For this exercise we computed the entropy at 298 K, maximum zone-centre phonon frequency without LO shift and Poisson's ratio of 10 crystals that contain cadmium with PET-OMAD-S, using UPET, and collected the results in the following table.

| crystal | entropy at 298 K (J/(K·mol of atoms)) | max. phonon at Γ, no LO shift (cm⁻¹) | Poisson's ratio |
|---|---|---|---|
| Cd2HgS3 (P3m1) | 39.4 | 288.29 | 0.380 |
| CdSiAsP (I2_12_12_1) | 30.6 | 454.72 | 0.299 |
| MgCdSe2 (R-3m) | 40.1 | 242.64 | 0.282 |
| Al2CdTe4 (I-4) | 40.6 | 332.07 | 0.244 |
| LiCd (Fd-3m) | 34.7 | 333.41 | 0.317 |
| Cd2TeSe (P-4m2) | 45.7 | 168.21 | 0.362 |
| CdSnF6 (R-3) | 28.7 | 584.91 | 0.126 |
| Cd3SnSe4 (P4/mmm) | 46.2 | 157.32 | 0.312 |
| CdCN2 (R-3m) | 21.9 | 2031.06 | 0.392 |
| CdAs2 (I4_122) | 40.8 | 246.53 | 0.303 |

As for the entropy at 298 K, the two ends of the range are marked by Cd3SnSe4 with 46.2 J/(K·mol of atoms) and by CdCN2 with 21.9 J/(K·mol of atoms). On the whole, the maximum zone-centre phonon frequency without LO shift falls as the entropy at 298 K rises: where the entropy at 298 K is higher, the maximum zone-centre phonon frequency without LO shift is usually lower. You can see an exception in Al2CdTe4 and Cd2HgS3: Al2CdTe4 has the higher entropy at 298 K of the two, 40.6 J/(K·mol of atoms) compared with 39.4 J/(K·mol of atoms), and still its maximum zone-centre phonon frequency without LO shift (332.07 cm⁻¹) is higher than that of Cd2HgS3 (288.29 cm⁻¹). Averaged over the 3 crystals that contain selenium, the entropy at 298 K comes to 44.0 J/(K·mol of atoms), compared with 33.8 J/(K·mol of atoms) for the rest of the table.